The defect formation energy and outward shift of the neighbours of 10 aluminium vacancies are shown below. They were computed with GPAW 26.7.0 at the PBEsol level.

```
crystal,crystal structure,defect,defect formation energy (eV),mean outward shift of neighbours (Å)
Al2GaAs3,Imm2,"Al vacancy, cell of 29 atoms",3.92,-0.3
AlGa5As6,P3m1,"Al vacancy, cell of 47 atoms",3.46,-0.2
Al3Sn,I4/mmm,"Al vacancy (site 1 of 2), cell of 31 atoms",-0.04,-0.1
Zr2Al,I4/mcm,"Al vacancy, −0.8% biaxial strain in the (001) plane, cell of 23 atoms",1.34,0.0
ScAl3C3,P6_3/mmc,"Al vacancy (3-fold site), cell of 41 atoms",5.75,0.0
Ti3Al,P6_3/mmc,"Al vacancy, cell of 23 atoms",3.88,0.0
MgAl2Se2S2,I4_1md,"Al vacancy, cell of 27 atoms",5.34,0.1
KAlF4,P4/mbm,"Al vacancy, cell of 23 atoms",16.39,0.1
Al3InO6,R3,"Al vacancy (site 2 of 3), cell of 39 atoms",12.02,0.2
InAlN2,P3m1,"Al vacancy (site 1 of 3), cell of 35 atoms",8.01,0.4
```

Crystals with a higher defect formation energy mostly have a larger outward shift of the neighbours as well. The tendency does not hold for the Al vacancy in Al2GaAs3 and the Al vacancy in Zr2Al. The defect formation energy of the Al vacancy in Al2GaAs3 is higher: 3.92 eV against 1.34 eV. But its outward shift of the neighbours is smaller: -0.3 Å against 0.0 Å. The Al vacancy in Al2GaAs3 and the Al vacancy in Ti3Al show how the outward shift of the neighbours can differ at a similar defect formation energy. The defect formation energy is 3.92 eV and 3.88 eV. The outward shift of the neighbours is -0.3 Å and 0.0 Å. The lowest defect formation energy is found for the Al vacancy in Al3Sn, with -0.04 eV. The highest is found for the Al vacancy in KAlF4, with 16.39 eV.